# Crystals that contain aluminium: densities of states near the Fermi level

For 7 crystals that contain aluminium, the table gives the densities of states near the Fermi level as calculated with PBE using FLEUR. The crystal structures were relaxed with PBEsol beforehand. Mean atomic masses come from the chemical formulas, not from the calculations.

```
crystal      structure  DOS within 0.2 eV of the Fermi level (states/eV per atom)  mean atomic mass (u)
CaAl2      cubic Laves                                                       0.45                 31.35
Ti2Al3Co          P4mm                                                       0.81                 39.27
Al3NiCu           P3m1                                                       0.20                 40.64
Al4CoNi3        P4/mmm                                                       0.63                 42.87
Al3CoNiCu         P3m1                                                       0.41                 43.69
Al4NiPt3            R3                                                       0.19                 93.98
AlPt             P2_13                                                       0.17                111.03
```

Ti2Al3Co has the highest density of states near the Fermi level in the table (0.81 states/eV per atom). The lowest belongs to AlPt (0.17 states/eV per atom). The density of states near the Fermi level mostly falls as the mean atomic mass rises across the table. Ti2Al3Co runs against this: its mean atomic mass is higher than that of CaAl2 (39.27 u against 31.35 u), yet its density of states near the Fermi level is higher (0.81 states/eV per atom against 0.45 states/eV per atom). Averaged over the 3 crystals that contain cobalt, the density of states near the Fermi level is 0.62 states/eV per atom, against 0.25 states/eV per atom for the rest.